The table below gives transverse speed of sound, mean nearest-neighbour distance and Poisson's ratio for 6 crystals that contain vanadium, calculated with LDA using Quantum ESPRESSO. The mean atomic mass is included for reference. It follows from the formula and involves no calculation of the crystal.

<table>
<tr><th>crystal</th><th>transverse speed of sound (km/s)</th><th>mean atomic mass (u)</th><th>mean nearest-neighbour distance (Å)</th><th>Poisson's ratio</th></tr>
<tr><td>VC (rock salt)</td><td>6.231</td><td>31.48</td><td>2.044</td><td>0.22</td></tr>
<tr><td>Ti2VC3 (I4/mmm)</td><td>6.253</td><td>30.45</td><td>2.072</td><td>0.21</td></tr>
<tr><td>Hf2VB6 (R-3m)</td><td>5.013</td><td>52.53</td><td>1.967</td><td>0.16</td></tr>
<tr><td>VRuSi (half-Heusler)</td><td>2.438</td><td>60.03</td><td>2.432</td><td>0.41</td></tr>
<tr><td>VMo (CsCl type)</td><td>3.043</td><td>73.45</td><td>2.608</td><td>0.36</td></tr>
<tr><td>VH2 (fluorite)</td><td>4.479</td><td>17.65</td><td>1.790</td><td>0.29</td></tr>
</table>

The Poisson's ratio and the transverse speed of sound mostly move in opposite directions: a higher Poisson's ratio usually comes with a lower transverse speed of sound. Compare VC with Hf2VB6. Although VC has the higher Poisson's ratio (0.22, against 0.16), its transverse speed of sound of 6.231 km/s is higher than the 5.013 km/s of Hf2VB6. The highest Poisson's ratio here is that of VRuSi, 0.41, and the lowest is that of Hf2VB6, 0.16.